### Reading a table of crystals that contain mercury: volume per atom, transverse speed of sound and Young's modulus

Here 18 crystals that contain mercury are set out with their volume per atom, transverse speed of sound and Young's modulus. None of these figures is measured: each was computed with Stillinger-Weber in LAMMPS.

| crystal | structure | volume per atom (Å³) | transverse speed of sound (km/s) | Young's modulus (GPa) |
|---|---|---|---|---|
| ZnHg2Te3 | I2_12_12_1 | 29.953 | 1.211 | 32.2 |
| Hg3TeSeS | P3m1 | 28.720 | 1.437 | 45.2 |
| Zn3Cd2HgS6 | Pm | 22.210 | 2.413 | 78.3 |
| Zn2Hg2Te3S | Pmm2 | 28.455 | 1.656 | 51.1 |
| HgTe | P6_422 | 31.337 | 0.874 | 19.1 |
| ZnHgTeS | P-4m2 | 26.396 | 1.837 | 61.0 |
| Zn3Hg3Te2Se3S | P31m | 26.662 | 1.853 | 62.6 |
| Zn5Hg2Te6Se | Imm2 | 28.913 | 1.751 | 52.8 |
| Zn5HgTe5S | P3m1 | 27.506 | 1.869 | 56.4 |
| Zn3HgTe2Se2 | Pm | 26.646 | 2.026 | 68.6 |
| Hg5TeS4 | I-4m2 | 26.601 | 1.601 | 54.5 |
| Zn4Hg2SeS5 | P3m1 | 21.831 | 2.103 | 68.7 |
| Hg4SeS3 | P3m1 | 25.833 | 1.700 | 60.9 |
| ZnHg2Te2Se | Imm2 | 29.834 | 1.523 | 46.2 |
| Zn4HgS5 | I-4m2 | 20.776 | 2.040 | 56.9 |
| Zn3HgSe4 | Cm | 23.998 | 2.104 | 72.1 |
| Hg4Te3Se | P3m1 | 32.244 | 1.369 | 41.0 |
| Cd2Hg3Te3Se2 | Imm2 | 31.351 | 1.605 | 49.3 |

At one end of the range of transverse speeds of sound stands Zn3Cd2HgS6, with 2.413 km/s. At the other end is HgTe, with 0.874 km/s. The Young's modulus and the transverse speed of sound broadly rise together: the crystals with a higher Young's modulus are, for the most part, those with a higher transverse speed of sound.

Compare Zn3Hg3Te2Se3S with Zn4HgS5. The Young's modulus of Zn3Hg3Te2Se3S is higher (62.6 GPa against 56.9 GPa), while its transverse speed of sound is lower (1.853 km/s against 2.040 km/s). Averaged over the 13 crystals that contain tellurium, the transverse speed of sound comes to 1.586 km/s, compared with 2.072 km/s for the rest.